The following table summarizes the electron affinity and ionisation energy of 13 films that contain oxygen, as calculated with Quantum ESPRESSO at the PBEsol level.

```
crystal          crystal structure                     film  electron affinity (eV)  ionisation energy (eV)
AlHO2(010)                    Pnma                    4.3 Å                    4.61                   8.479
Zr2N2O(001)                   Pnma                   12.6 Å                    3.84                   4.954
ZrHfSO3(010)                     –   10 Å, S at the surface                    4.65                   6.994
ZrSiO4(110)                  F-43m                   11.7 Å                    4.33                   5.528
HfTiO4(001)                   P2_1                   15.2 Å                    1.75                   4.192
Al2O3(100)                       –  12 Å, Al at the surface                    2.58                   6.961
Ba2SnO4(001)                I4/mmm                   13.3 Å                    1.31                   3.818
CsRbCu2O4(010)                Amm2                   12.7 Å                    3.17                   3.642
ScAlMgO4(11-20)                R3m                    8.1 Å                    2.03                   5.692
SnSiO4(100)                P-42_1m                    6.7 Å                    5.78                   7.709
HfSiO4(010)                   Cmmm                    6.5 Å                    5.22                   7.338
PbO2(001)                   rutile                    3.4 Å                    6.70                   7.825
NbCuO3(11-20)                 R-3c                    5.1 Å                    4.16                   5.811
```

Crystals with a larger electron affinity tend to have a higher ionisation energy as well. This tendency does not hold for ZrSiO4(110) and Al2O3(100). Although ZrSiO4(110) has the larger electron affinity of the two (4.33 eV against 2.58 eV), its ionisation energy, 5.528 eV, is lower than that of Al2O3(100), 6.961 eV.